The table collects calculated mean nearest-neighbour distance and ionisation energy for 11 single layers. The method was PBEsol+D3(BJ), and the program SIESTA.

```json
[
  {"crystal": "Bi2Te3", "mean nearest-neighbour distance (Å)": 3.0762, "ionisation energy (eV)": 5.3},
  {"crystal": "BiSbTe2Se", "mean nearest-neighbour distance (Å)": 2.9905, "ionisation energy (eV)": 5.1},
  {"crystal": "Bi2Se3", "mean nearest-neighbour distance (Å)": 2.8927, "ionisation energy (eV)": 6.0},
  {"crystal": "SnSe2", "mean nearest-neighbour distance (Å)": 2.7239, "ionisation energy (eV)": 6.0},
  {"crystal": "MgBr2", "mean nearest-neighbour distance (Å)": 2.6675, "ionisation energy (eV)": 7.1},
  {"crystal": "GaTe", "mean nearest-neighbour distance (Å)": 2.5443, "ionisation energy (eV)": 5.2},
  {"crystal": "ZnCdCl4", "mean nearest-neighbour distance (Å)": 2.5078, "ionisation energy (eV)": 7.9},
  {"crystal": "Hg3SiPb2Cl18", "mean nearest-neighbour distance (Å)": 2.4887, "ionisation energy (eV)": 7.3},
  {"crystal": "Cd3SiPb2Cl18", "mean nearest-neighbour distance (Å)": 2.4827, "ionisation energy (eV)": 7.5},
  {"crystal": "Mg3SiPb2Cl18", "mean nearest-neighbour distance (Å)": 2.4265, "ionisation energy (eV)": 7.7},
  {"crystal": "Zn3SiPb2Cl18", "mean nearest-neighbour distance (Å)": 2.3946, "ionisation energy (eV)": 7.5}
]
```

The highest ionisation energy in the table belongs to ZnCdCl4, at 7.9 eV, and the lowest to BiSbTe2Se, at 5.1 eV. By and large, the mean nearest-neighbour distance falls as the ionisation energy rises in this table, so that a higher ionisation energy usually means a smaller mean nearest-neighbour distance.

Not every pair fits, however. For Bi2Se3 and GaTe the ionisation energy is 6.0 eV and 5.2 eV, and the mean nearest-neighbour distance is 2.8927 Å and 2.5443 Å, so the higher ionisation energy here goes with the larger mean nearest-neighbour distance. Dividing the table into the 3 crystals that contain tellurium and those that do not gives mean ionisation energy values of 5.2 eV and 7.1 eV respectively.